Crystals of space group Pmmm that contain silicon: densities of states near the Fermi level

For 11 crystals of space group Pmmm that contain silicon, the densities of states near the Fermi level were calculated with r2SCAN using GPAW 26.7.0, and the results are given below. All calculations use crystal structures relaxed previously with PBEsol. Mean atomic masses come from the formulas, not from the calculations.

<table>
<tr><th>crystal</th><th>DOS within 0.2 eV of the Fermi level (states/eV per atom)</th><th>mean atomic mass (u)</th></tr>
<tr><td>Hf2TiNbSi4</td><td>0.473</td><td>76.3</td></tr>
<tr><td>Hf2TaNbSi4</td><td>0.410</td><td>92.9</td></tr>
<tr><td>HfTi2TaSi4</td><td>0.518</td><td>70.9</td></tr>
<tr><td>HfTiV2Si4</td><td>0.520</td><td>55.1</td></tr>
<tr><td>TiNbV2Si4</td><td>0.621</td><td>44.4</td></tr>
<tr><td>HfTaV2Si4</td><td>0.515</td><td>71.7</td></tr>
<tr><td>ZrHfTi2Si4</td><td>0.500</td><td>59.7</td></tr>
<tr><td>ZrTiV2Si4</td><td>0.505</td><td>44.2</td></tr>
<tr><td>ZrHfTa2Si4</td><td>0.409</td><td>93.0</td></tr>
<tr><td>ZrNbSi2</td><td>0.521</td><td>60.1</td></tr>
<tr><td>V2SiGe</td><td>0.647</td><td>50.6</td></tr>
</table>

Crystals with a higher density of states near the Fermi level mostly have a lower mean atomic mass. The tendency does not hold for ZrNbSi2 and ZrTiV2Si4. Although the density of states near the Fermi level of ZrNbSi2, 0.521 states/eV per atom, is higher than that of ZrTiV2Si4, 0.505 states/eV per atom, its mean atomic mass of 60.1 u is higher than the 44.2 u of ZrTiV2Si4.

The highest density of states near the Fermi level in the table belongs to V2SiGe, at 0.647 states/eV per atom, and the lowest to ZrHfTa2Si4, at 0.409 states/eV per atom. Of the crystals, 7 contain hafnium. Their mean density of states near the Fermi level is 0.478 states/eV per atom, compared with 0.574 states/eV per atom for the remainder.